This entry collects band gap, ionisation energy and surface energy for 14 films that contain tellurium. The values come from PBEsol calculations carried out in GPAW.

| crystal | crystal structure | film | band gap (eV) | ionisation energy (eV) | surface energy (J/m²) |
|---|---|---|---|---|---|
| Al2TeC(11-20) | R3m | 3.6 Å | 1.5 | 5.06 | 0.6 |
| Pb2TeS(11-20) | R-3m | 8.7 Å | 1.0 | 4.74 | 0.3 |
| ZnTe(11-20) | wurtzite | 8.6 Å | 2.1 | 5.37 | 0.3 |
| MgTe(11-20) | wurtzite | 11.4 Å | 2.6 | 5.89 | 0.3 |
| AlAgTe2(11-20) | P3m1 | 8.8 Å | 1.2 | 5.30 | 0.1 |
| GaInTe2(11-20) | R-3m | 4.2 Å | 0.4 | 5.19 | 0.2 |
| HgCdTe2(11-20) | R3m | 4.6 Å | 1.6 | 5.19 | 0.2 |
| Ge3SnTe4(010) | Cm | 6.3 Å | 0.3 | 4.67 | 0.4 |
| MgCdTe2(110) | I-42d | 4.6 Å | 2.4 | 5.68 | 0.3 |
| LiScTe4(001) | P2_1/c | 7.0 Å | 0.6 | 4.87 | 0.2 |
| GeTe(11-20) | R3m | 8.3 Å | 0.5 | 4.61 | 0.3 |
| PdTe2(001) | Pa-3 | 6.6 Å | 0.2 | 4.90 | 0.3 |
| GaTlTe2(101) | I4/mcm | 10.5 Å | 0.5 | 4.66 | 0.4 |
| Cd4Te2SeS(010) | Cm | 6.6 Å | 1.5 | 5.47 | 0.3 |

The ionisation energy is highest for MgTe(11-20), at 5.89 eV, and lowest for GeTe(11-20), at 4.61 eV. Where the band gap is larger, the ionisation energy is usually higher too, although the relation is not strict. The tendency does not hold for Pb2TeS(11-20) and GaInTe2(11-20). Although Pb2TeS(11-20) has a larger band gap (1.0 eV, against 0.4 eV for GaInTe2(11-20)), its ionisation energy of 4.74 eV is lower than the 5.19 eV of GaInTe2(11-20). Comparing GeTe(11-20) with PdTe2(001) gives a further exception. Although the band gap is larger for GeTe(11-20) (0.5 eV) than for PdTe2(001) (0.2 eV), the ionisation energy of GeTe(11-20) (4.61 eV) is lower than that of PdTe2(001) (4.90 eV). Averaged over the 3 crystals that contain cadmium, the ionisation energy is 5.45 eV, compared with 5.02 eV for the others.